We calculated Young's modulus, density and band gap for 8 crystals that contain phosphorus. The runs used PBEsol in the unnamed code. Results are in the table. The calculations do not give the mean atomic mass. The formula fixes it.

| crystal | structure | Young's modulus (GPa) | density (g/cm³) | mean atomic mass (u) | band gap (eV) |
|---|---|---|---|---|---|
| Ta3PC2 | R32 | 305.38 | 12.89 | 99.64 | 0.0 |
| Ca3Ag3AsP2 | P3 | 114.11 | 5.46 | 64.52 | 0.0 |
| Nb3AsP2 | C2 | 278.12 | 7.15 | 69.26 | 0.0 |
| Sr2Ti2P2OF2 | I4/mmm | 124.22 | 4.31 | 42.99 | 0.0 |
| Na3P | ReO3 type | 17.12 | 1.02 | 24.99 | 0.3 |
| Al2Ga4PN5 | C2 | 226.64 | 4.85 | 36.16 | 0.9 |
| Mg2Si2As3P | C2 | 73.78 | 3.31 | 45.06 | 1.1 |
| Al4AsP3 | P-43m | 112.47 | 2.72 | 34.47 | 1.2 |

In most cases, a higher Young's modulus goes with a higher density. The trend fails for Sr2Ti2P2OF2 and Ca3Ag3AsP2. Of the two, Sr2Ti2P2OF2 has the higher Young's modulus, at 124.22 GPa against 114.11 GPa. Yet its density of 4.31 g/cm³ is lower than the 5.46 g/cm³ of Ca3Ag3AsP2. The Young's modulus of Ta3PC2 is the highest in the set (305.38 GPa). The Young's modulus of Na3P is the lowest (17.12 GPa). With PBEsol, calculated band gaps usually come out smaller than measured ones.